### Values of densities of states near the Fermi level for crystals that contain tungsten

Below are 15 crystals that contain tungsten with their densities of states near the Fermi level. The values come from calculations with r2SCAN, run in VASP. Before these calculations, all crystal structures had been relaxed with PBEsol. The mean atomic mass is not a calculated result. It follows from the formula.

```
crystal    structure  DOS within 0.2 eV of the Fermi level (states/eV per atom)  mean atomic mass (u)
TaWC            P3m1                                                      0.316                125.60
HfW4C5         P-6m2                                                      0.331                 97.39
TiNb3WC5         R3m                                                      0.335                 57.05
NbW3CN3         P3m1                                                      0.370                 87.31
AlGaW6          Pm-3                                                      0.377                149.97
WSnS4           Cmmm                                                      0.381                 71.80
Nb2W5           C2/m                                                      0.400                157.86
ZrW2N3         P-3m1                                                      0.400                 83.49
TaWMo           Fmm2                                                      0.455                153.58
Co4Ir2WMo       Amm2                                                      0.477                112.50
W4MoN5         P-6m2                                                      0.540                 90.13
NbWS4           Cmmm                                                      0.590                 67.50
Ru3WGe4           R3                                                      0.636                 97.20
TaWMo2P4       P-6m2                                                      0.768                 85.07
PtRuW6        P4/mmm                                                      0.848                174.90
```

Of these crystals, PtRuW6 has the highest density of states near the Fermi level, at 0.848 states/eV per atom. TaWC has the lowest density of states near the Fermi level, at 0.316 states/eV per atom. In this table, the mean atomic mass does not clearly track the density of states near the Fermi level. Of these crystals, 4 contain carbon. Their mean density of states near the Fermi level is 0.338 states/eV per atom, against 0.534 states/eV per atom for the others. For mean atomic mass, HfW4C5 and Ru3WGe4 are close, at 97.39 u and 97.20 u. For density of states near the Fermi level they are far apart, at 0.331 states/eV per atom and 0.636 states/eV per atom.